## Density and volume per atom of crystals that contain phosphorus

The density and volume per atom of 12 crystals that contain phosphorus were calculated with PET-OMAD-S in UPET and are gathered in the table that follows. No calculation lies behind the mean atomic mass, which is determined by the composition given in the formula.

```
crystal	mean atomic mass (u)	density (g/cm³)	volume per atom (Å³)
SrP2C (R-3m)	40.4	2.25	29.763
In7As2P5 (C2)	79.2	5.02	26.175
Ga2InSbP2 (P3m1)	73.0	4.99	24.297
Al2GaAs2P (Imm2)	50.8	3.84	21.960
SrGa2P2 (P6_3/mmc)	57.8	4.39	21.848
Ga4AsP3 (P3m1)	55.8	4.47	20.734
Mg2HgAsP (P3m1)	71.0	5.77	20.433
Cd3Cu3P4 (P-42m)	65.2	5.77	18.767
Ca3Zn4P4 (Immm)	46.0	4.18	18.247
ZnP2 (I4_122)	42.4	3.92	17.975
TaAsP (C2/m)	95.6	9.51	16.703
Ga4AsPN2 (Pm)	51.6	5.46	15.692
```

No crystal here exceeds TaAsP in density, and none falls below SrP2C, whose value of 2.25 g/cm³ compares with 9.51 g/cm³ for TaAsP. On the whole, the density follows the mean atomic mass. Where the mean atomic mass is higher, the density is usually higher too.

Compare In7As2P5 with Cd3Cu3P4. The former has the higher mean atomic mass, 79.2 u against 65.2 u, but its density is lower, 5.02 g/cm³ against 5.77 g/cm³. Since density is mean atomic mass over volume per atom, the larger volume per atom of In7As2P5, 26.175 Å³ compared with 18.767 Å³ in Cd3Cu3P4, outweighs its heavier atoms and makes it the less dense crystal.